This table gathers calculated values of the elastic constant C33, elastic constant C11 and Young's modulus for 19 crystals that contain tin. All of them come from MACE-MPA-0 calculations run in MACE 0.3.16.

| crystal | C33 (GPa) | C11 (GPa) | Young's modulus (GPa) |
|---|---|---|---|
| HfSn3Te8 (R-3m) | 38.37 | 36 | 27.47 |
| SrCdSnH2 (P3m1) | 44.88 | 84 | 54.27 |
| Pt3SnTe8 (P-3m1) | 46.41 | 122 | 64.83 |
| Ge5Sn2Pb3 (I-4m2) | 47.48 | 58 | 36.38 |
| Sn4Se3S5 (R3m) | 72.14 | 69 | 55.41 |
| MgSnTe2 (P4/mmm) | 74.29 | 63 | 52.30 |
| MgSnPbS3 (P3m1) | 94.83 | 80 | 65.00 |
| SiSn (P-6m2) | 122.64 | 85 | 58.61 |
| ZnCu2SnO4 (I-4) | 129.74 | 111 | 45.17 |
| YVNi2Sn2 (R3m) | 141.89 | 144 | 95.74 |
| Au3Pd3Sn2 (P-6m2) | 150.37 | 145 | 52.87 |
| Mn3Al3IrSn (P-6m2) | 169.94 | 181 | 117.96 |
| Zr2CoAuSn2 (R3m) | 199.23 | 195 | 144.05 |
| HoIr2Sn2 (I4/mmm) | 217.42 | 148 | 96.56 |
| Zr2NiPtSn2 (R3m) | 218.84 | 215 | 154.32 |
| Ca2SnPbO6 (P4/mmm) | 270.91 | 226 | 171.25 |
| Mg4GeSnO8 (P3m1) | 285.76 | 141 | 102.12 |
| Ti5SnN8 (R-3m) | 353.64 | 331 | 208.07 |
| SnO2 (P4_2/mnm) | 355.12 | 219 | 218.21 |

Looking at the Young's modulus column, SnO2 stands at the top with 218.21 GPa, whereas HfSn3Te8, at 27.47 GPa, has the lowest Young's modulus of the table. For most pairs of crystals in the table, the one whose Young's modulus is higher also has the higher elastic constant C11. The comparison between MgSnPbS3 and Au3Pd3Sn2 departs from this pattern, since MgSnPbS3 has the higher Young's modulus, 65.00 GPa against 52.87 GPa, while its elastic constant C11 is lower, 80 GPa against 145 GPa.

Calculations of this kind do not show whether all of these crystals can be made, and some of them exist only on paper.